Using VASP with LAK, we computed the effective electron mass and band gap of 16 crystals that contain aluminium. The results are listed in the table. Before these calculations, all structures had been relaxed with PBEsol. The mean atomic mass in the table was not a result of the calculations but followed directly from the formula of each crystal.

| crystal | electron mass (mₑ) | band gap (eV) | mean atomic mass (u) |
|---|---|---|---|
| AlIn4As3N2 (C2) | 0.053 | 0.311 | 73.9 |
| YAlInN3 (Amm2) | 0.144 | 0.633 | 45.5 |
| Al5SbAs2P2 (R3m) | 0.367 | 0.770 | 46.8 |
| AlIn2N3 (Imm2) | 0.155 | 1.289 | 49.8 |
| Ti2AlAuO6 (Pmm2) | 2.784 | 1.567 | 41.6 |
| AlIn2AsP2 (I-4m2) | 0.146 | 1.919 | 65.6 |
| AlInGeSnO6 (R3) | 1.082 | 1.986 | 42.9 |
| Al2AsP (F-43m) | 0.338 | 2.148 | 40.0 |
| YSc2AlN4 (Pm) | 0.725 | 2.208 | 32.7 |
| Y2ScAlO6 (P4/mmm) | 0.522 | 2.962 | 34.6 |
| La2ScAlO6 (P4/mmm) | 0.577 | 3.532 | 44.6 |
| La2ScAlO6 (Fm-3m) | 0.583 | 3.825 | 44.6 |
| ScAlGaInO6 (R3) | 0.376 | 4.075 | 35.2 |
| AlBN2 (P3m1) | 0.506 | 5.185 | 16.5 |
| ScAlO3 (R3) | 3.550 | 5.219 | 24.0 |
| ScAlO3 (R3c) | 3.247 | 5.532 | 24.0 |

At the top end, the effective electron mass of ScAlO3 (R3) was 3.550 mₑ. At the bottom end was AlIn4As3N2, with an effective electron mass of 0.053 mₑ. I found that a higher mean atomic mass usually went together with a smaller effective electron mass. This did not hold for Ti2AlAuO6 and AlBN2. The mean atomic mass of Ti2AlAuO6 was higher, 41.6 u against 16.5 u, yet its effective electron mass was larger, 2.784 mₑ against 0.506 mₑ.